Calculations with PBEsol in VASP provided the shear modulus, density, Debye temperature and formation energy for the 15 crystals that contain oxygen in the following table.

| crystal | shear modulus (GPa) | density (g/cm³) | elastic Debye temperature (K) | formation energy (eV/atom) |
|---|---|---|---|---|
| Cu3AgO2 (R-3m) | 10.6 | 6.643 | 178.91 | −0.353 |
| SiGeAs2O (Cc) | 25.0 | 4.343 | 287.66 | −0.540 |
| Cd3CoO4 (Pm-3m) | 43.8 | 7.803 | 345.17 | −0.817 |
| ZrCdO3 (R32) | 41.1 | 6.321 | 362.27 | −2.492 |
| RuBiO3 (R3c) | 62.6 | 10.088 | 366.44 | −1.036 |
| Mg2ZrO4 (I-42d) | 27.3 | 3.574 | 387.25 | −2.932 |
| Sc2AlAg3O6 (C2/m) | 46.3 | 5.869 | 403.93 | −2.228 |
| BeMoO4 (I-4) | 27.2 | 2.370 | 419.86 | −2.291 |
| Zn3CdO4 (R-3m) | 60.2 | 7.343 | 437.07 | −1.278 |
| MgZnIn4O8 (F-43m) | 59.6 | 6.285 | 439.33 | −1.787 |
| SrSc2TiO6 (Imm2) | 51.2 | 4.361 | 496.07 | −3.305 |
| CoPdO2 (R-3m) | 89.6 | 8.134 | 513.03 | −0.943 |
| Ca2CuO3 (Immm) | 68.4 | 4.323 | 571.10 | −2.283 |
| NaCoO2 (R-3m) | 93.1 | 5.100 | 672.21 | −1.400 |
| MgCO3 (R-3c) | 67.3 | 3.016 | 743.20 | −2.144 |

In general, a higher Debye temperature goes with a higher shear modulus in this table, though not in every case. One case against the tendency: BeMoO4, with a higher Debye temperature than Cd3CoO4 (419.86 K against 345.17 K), has a shear modulus of 27.2 GPa, which is lower than the 43.8 GPa of Cd3CoO4. For Debye temperature, the extremes are MgCO3 with 743.20 K and Cu3AgO2 with 178.91 K.